### Crystals of space group I-42d and their band gaps

We calculated the band gaps of 6 crystals of space group I-42d with r2SCAN0, using VASP. The results are given in the table. We took the structures from earlier relaxations with HSE06. Mean atomic masses are taken from the formulas, not from the calculations.

```
crystal  mean atomic mass (u)  band gap (eV)
GaAgTe2                 108.2           2.01
GaCuSe2                  72.8           2.23
SnO2                     50.2           5.20
ZnGeP2                   50.0           2.75
GeO2                     34.9           6.96
SiO2                     20.0           8.66
```

Of all entries, SiO2 has the largest band gap (8.66 eV). GaAgTe2 has the smallest (2.01 eV). Where the mean atomic mass is higher, the band gap is usually smaller. The tendency does not hold for SnO2 and ZnGeP2. Although the mean atomic mass of SnO2 is higher (50.2 u against 50.0 u), its band gap is larger (5.20 eV against 2.75 eV).